The table below gives the work function, surface energy and density of states near the Fermi level for 7 films with (100) faces that contain silicon, all of them calculated with PBEsol in Quantum ESPRESSO 7.5.

| crystal | crystal structure | film | work function (eV) | surface energy (J/m²) | DOS within 0.2 eV of the Fermi level (states/eV per atom) |
|---|---|---|---|---|---|
| Ti2SiGe(100) | C2/m | 6.5 Å | 3.71 | 1.219 | 0.69 |
| CoAuSiGe(100) | Pmn2_1 | 7.1 Å | 4.77 | 1.328 | 0.50 |
| NiPtSiGe(100) | Pmn2_1 | 8.7 Å | 4.88 | 1.674 | 0.46 |
| ZrTiSi2Ge2(100) | C2 | 6.5 Å | 4.16 | 1.742 | 0.57 |
| VWMoSi6(100) | Fmm2 | 6.7 Å | 4.31 | 2.431 | 0.87 |
| W2MoSi6(100) | C2/m | 5.9 Å | 4.98 | 2.754 | 0.47 |
| VCo2MoSi2(100) | Pmn2_1 | 5.3 Å | 4.90 | 3.277 | 1.20 |

- The surface energy and the work function broadly go together in this table. A higher surface energy usually comes with a larger work function.
- This does not hold for ZrTiSi2Ge2(100) and CoAuSiGe(100). Although ZrTiSi2Ge2(100) has the higher surface energy (1.742 J/m² against 1.328 J/m²), its work function (4.16 eV) is smaller than that of CoAuSiGe(100) (4.77 eV).
- Of the crystals in the table, 4 contain germanium. Their surface energy averages 1.491 J/m², against 2.821 J/m² for all others.
- At 3.277 J/m², the surface energy of VCo2MoSi2(100) is the highest in the table. The lowest surface energy, 1.219 J/m², belongs to Ti2SiGe(100).